## Poisson's ratio, Young's modulus, maximum zone-centre phonon frequency without LO shift and elastic constant C44 in a set of crystals with the rock-salt structure

Below are 8 crystals with the rock-salt structure. Their Poisson's ratio, Young's modulus, maximum zone-centre phonon frequency without LO shift and elastic constant C44 come from WC calculations carried out in GPAW 26.7.0.

| crystal | Poisson's ratio | Young's modulus (GPa) | max. phonon at Γ, no LO shift (cm⁻¹) | C44 (GPa) |
|---|---|---|---|---|
| TaC | 0.23 | 558.07 | 555.4 | 180.4 |
| ScN | 0.19 | 400.56 | 310.9 | 172.3 |
| InN | 0.26 | 263.60 | 273.8 | 124.4 |
| ZnO | 0.33 | 189.28 | 238.9 | 85.4 |
| CdO | 0.35 | 132.16 | 256.7 | 46.9 |
| LaS | 0.30 | 110.79 | 267.4 | 22.7 |
| PbS | 0.27 | 83.70 | 71.5 | 19.3 |
| LaTe | 0.33 | 63.78 | 155.9 | 8.4 |

Of all entries, TaC has the highest maximum zone-centre phonon frequency without LO shift (555.4 cm⁻¹) and PbS has the lowest (71.5 cm⁻¹). A higher maximum zone-centre phonon frequency without LO shift tends to go with a higher elastic constant C44 in this table. For LaS and ZnO, the maximum zone-centre phonon frequency without LO shift is 267.4 cm⁻¹ and 238.9 cm⁻¹, and the elastic constant C44 is 22.7 GPa and 85.4 GPa. Here the crystal with the higher maximum zone-centre phonon frequency without LO shift has the lower elastic constant C44, against the tendency.